# Films with (100) faces: surface energy, minimum direct gap, ionisation energy and mean nearest-neighbour distance

The table below lists the surface energy, minimum direct gap, ionisation energy and mean nearest-neighbour distance of 13 films with (100) faces, all calculated with PBE in Quantum ESPRESSO.

| crystal | crystal structure | film | surface energy (J/m²) | minimum direct gap (eV) | ionisation energy (eV) | mean nearest-neighbour distance (Å) |
|---|---|---|---|---|---|---|
| LiGeBO4(100) | I-4 | 6.8 Å | 1.397 | 3.415 | 7.1 | 1.59 |
| MgZnO2(100) | Pmn2_1 | 6.6 Å | 1.090 | 2.255 | 5.8 | 1.93 |
| SnO2(100) | rutile | 9.7 Å | 1.059 | 1.423 | 8.0 | 2.06 |
| BaSn2PbO6(100) | I-42m | 11.7 Å | 0.935 | 1.071 | 5.8 | 2.17 |
| Al2PN(100) | P-4m2 | 12.4 Å | 0.822 | 1.254 | 4.8 | 2.06 |
| HfGeO4(100) | Cmmm | 6.5 Å | 0.615 | 1.585 | 8.0 | 1.90 |
| SiO2(100) | P4_12_12 | 7.6 Å | 0.501 | 5.624 | 8.0 | 1.63 |
| LaVO4(100) | I4_1/amd | 11.3 Å | 0.406 | 3.075 | 7.0 | 1.84 |
| Cd3Se2S(100) | Imm2 | 6.5 Å | 0.315 | 1.524 | 5.7 | 2.56 |
| PbSbBrO2(100) | I4mm | 3.9 Å | 0.228 | 2.604 | 5.7 | 2.32 |
| Cd4PbSe5(100) | Imm2 | 4.4 Å | 0.193 | 2.101 | 5.7 | 2.63 |
| Cd3Te2S(100) | I-4m2 | 4.5 Å | 0.177 | 1.597 | 5.3 | 2.64 |
| CsPbBr3(100) | I4/mcm | 8.3 Å | 0.093 | 2.639 | 6.1 | 3.05 |

As for the surface energy, the two ends of the range are marked by LiGeBO4(100) with 1.397 J/m² and by CsPbBr3(100) with 0.093 J/m². As a rule, though not without exceptions, the crystals whose mean nearest-neighbour distance is larger are those whose surface energy is lower. Not every pair follows the trend. Compare SnO2(100) and SiO2(100): the mean nearest-neighbour distance is 2.06 Å for SnO2(100) and 1.63 Å for SiO2(100), while the surface energy is 1.059 J/m² and 0.501 J/m², so here the surface energy is higher for the crystal whose mean nearest-neighbour distance is larger.